For 8 crystals that contain molybdenum, formation energy and mean nearest-neighbour distance were calculated with OFR2, using VASP 6.6.1. The mean atomic mass follows directly from the composition and was not calculated.

| crystal | formation energy (eV/atom) | mean nearest-neighbour distance (Å) | mean atomic mass (u) |
|---|---|---|---|
| MgMoN2 (P6_3/mmc) | -1.123 | 2.124 | 37.07 |
| Mo3P2C (R32) | -0.362 | 2.344 | 60.30 |
| Al4CuMo (I4/mmm) | -0.213 | 2.573 | 44.57 |
| VMo7C4 (P3m1) | -0.194 | 2.084 | 64.22 |
| Mo2AsC (Pmm2) | -0.043 | 2.331 | 69.71 |
| Nb7Mo (I4/mmm) | -0.032 | 2.813 | 93.29 |
| NbCrMo (Imma) | 0.080 | 2.642 | 80.28 |
| Nb2CrMo3 (R-3m) | 0.094 | 2.678 | 87.61 |

Nb2CrMo3 has the highest formation energy in the table, 0.094 eV/atom, and MgMoN2 the lowest, -1.123 eV/atom. Where the mean atomic mass is higher, the formation energy is usually higher too.

The trend fails for Mo3P2C against Al4CuMo. Mean atomic mass: 60.30 u and 44.57 u. Formation energy: -0.362 eV/atom and -0.213 eV/atom. So Mo3P2C has the higher mean atomic mass, yet its formation energy is lower. Averaged over the 3 crystals that contain niobium, the formation energy is 0.047 eV/atom. The remaining crystals average -0.387 eV/atom.